This table covers 9 crystals of space group Pm that contain nitrogen and gives lattice parameter b and density for each. The values come from PBEsol calculations run in SIESTA.

| crystal | b (Å) | density (g/cm³) |
|---|---|---|
| Ta4W2CN5 | 2.87 | 14.584 |
| Hf4Ti2C3N3 | 3.17 | 10.994 |
| Zr3Si3N8 | 3.16 | 4.107 |
| SiGe5N8 | 3.07 | 4.864 |
| AlGaIn2N4 | 3.33 | 6.021 |
| Si4GeSnN8 | 3.03 | 4.175 |
| Si3Pb3N8 | 3.17 | 7.017 |
| Hf3Si3N8 | 3.15 | 6.506 |
| Ti3Si3N8 | 3.05 | 3.362 |

No clear link between density and lattice parameter b appears here. AlGaIn2N4 has the largest lattice parameter b in the table, 3.33 Å. Ta4W2CN5 has the smallest lattice parameter b, 2.87 Å.